### Crystals of space group Pm-3m and their density, elastic constant C12, Poisson's ratio and elastic constant C44

We calculated the density, elastic constant C12, Poisson's ratio and elastic constant C44 of 11 crystals of space group Pm-3m. The method was PET-MAD-S 1.6. The calculations ran in UPET 0.3.1.

| crystal | density (g/cm³) | C12 (GPa) | Poisson's ratio | C44 (GPa) |
|---|---|---|---|---|
| Te | 6.53 | 26 | 0.416 | 2 |
| Ba3CdF8 | 5.21 | 46 | 0.355 | 17 |
| CdPb3S4 | 7.07 | 25 | 0.290 | 19 |
| La3InC | 6.39 | 42 | 0.271 | 35 |
| Ba3GeSe4 | 4.93 | 15 | 0.267 | 16 |
| Ta3VC4 | 12.50 | 77 | 0.250 | 103 |
| Y3CuN | 5.38 | 46 | 0.248 | 48 |
| Ca3AsI3 | 3.96 | 10 | 0.234 | 15 |
| Ca3SbCl3 | 2.75 | 11 | 0.217 | 18 |
| Ca3TeC | 3.47 | 23 | 0.187 | 40 |
| Sc3GaC | 4.06 | 35 | 0.172 | 80 |

Ta3VC4 has the highest density, with 12.50 g/cm³. Ca3SbCl3 has the lowest, with 2.75 g/cm³. As a rule, a higher density goes with a higher Poisson's ratio in this table. The tendency does not hold for Ta3VC4 and Ba3CdF8. The density of Ta3VC4 is 12.50 g/cm³, that of Ba3CdF8 is 5.21 g/cm³. The Poisson's ratio of Ta3VC4 is 0.250, that of Ba3CdF8 is 0.355, so it is lower for Ta3VC4. Group the crystals by whether they contain calcium. There are 3 that do, with a mean density of 3.39 g/cm³. The others have a mean density of 6.51 g/cm³.